### Values of elastic constant C11, Young's modulus and minimum optical phonon frequency obtained for crystals of space group I-4m2 that contain carbon

Using the unnamed code with PBE, the elastic constant C11, Young's modulus and minimum optical phonon frequency were computed for 7 crystals of space group I-4m2 that contain carbon. The table below summarises the results.

| crystal | C11 (GPa) | Young's modulus (GPa) | min. optical phonon at Γ (cm⁻¹) |
|---|---|---|---|
| TiSi2C3 | 393.72 | 223.7 | 213.3 |
| Si4SnC5 | 432.81 | 363.1 | 139.0 |
| WMoC | 657.50 | 446.2 | 126.7 |
| Ti2Mo2CN | 417.42 | 232.9 | 124.3 |
| Si9C | 186.88 | 162.7 | 106.1 |
| GeSn3C2 | 139.28 | 113.6 | 61.2 |
| GePb3C2 | 83.61 | 49.8 | 35.5 |

The table showed a tendency for the minimum optical phonon frequency to be higher in crystals where the Young's modulus was higher. Compared with TiSi2C3, WMoC had a higher Young's modulus, 446.2 GPa against 223.7 GPa, and yet a lower minimum optical phonon frequency, 126.7 cm⁻¹ against 213.3 cm⁻¹, contrary to the tendency.